Here are 7 point defects in crystals that contain titanium, each with its substitution energy and distance to the site's neighbours. The numbers come from calculations with BEEF-vdW, run in VASP 6.6.1.

| crystal | crystal structure | defect | substitution energy (eV) | mean distance to neighbours (Å) |
|---|---|---|---|---|
| Ti3AlC | Pm-3m | Zr-doped, cell of 40 atoms | 0.38 | 2.195 |
| Ti | hcp | Co-doped, cell of 36 atoms | 0.35 | 2.839 |
| TiNb2Mo3 | P4/mmm | Hf-doped, cell of 24 atoms | 0.36 | 2.827 |
| TiO2 | I4_1/amd | Pd-doped, cell of 30 atoms | 9.22 | 2.018 |
| TiAlCu2 | Heusler | Ga-doped, cell of 32 atoms | 0.29 | 2.641 |
| SrTiO3 | I4/mcm | Pb-doped, cell of 40 atoms | 7.94 | 2.139 |
| TiTaAl2 | P4/mmm | Ga-doped, cell of 32 atoms | 0.10 | 2.853 |

Ga-doped TiTaAl2 has the largest distance to the site's neighbours in the table. The smallest belongs to Pd-doped TiO2. Look down the table, and a pattern appears. A higher substitution energy generally goes with a smaller distance to the site's neighbours. Co-doped Ti and Ga-doped TiAlCu2 go against this tendency. Co-doped Ti has the higher substitution energy, 0.35 eV against 0.29 eV. Yet its distance to the site's neighbours is larger, 2.839 Å against 2.641 Å.